Here you find 9 crystals of space group P4/mmm that contain gallium with their formation energy and lattice parameter a, each calculated with PBE+U in VASP. Calculations like these leave open whether every crystal in the list can be made, and some of them exist only on paper.

```
crystal,formation energy (eV/atom),a (Å)
Gd2MnGa8,-0.395,4.295
Gd2MnGa6In2,-0.352,4.487
Gd4Mn3Ga8Sn8,-0.290,6.387
Gd2Ga8Rh,-0.541,4.341
Eu4Ga8In8Cu3,-0.255,6.608
Eu4Ga16Co3,-0.358,6.142
Gd2Ga8Co,-0.462,4.273
Eu3Al8GaRu3,-0.347,6.576
Eu2Al2Ga6Os,-0.229,4.421
```

The lattice parameter a ranges from 4.273 Å for Gd2Ga8Co up to 6.608 Å for Eu4Ga8In8Cu3. You can see a tendency for the lattice parameter a to be larger where the formation energy is higher. Eu2Al2Ga6Os and Eu3Al8GaRu3 go against the tendency. The formation energy of Eu2Al2Ga6Os is higher (-0.229 eV/atom, compared with -0.347 eV/atom), and still its lattice parameter a is smaller: 4.421 Å compared with 6.576 Å. Split the table into the 5 crystals that contain gadolinium and the rest. The mean lattice parameter a is 4.757 Å in the first group and 5.937 Å in the second.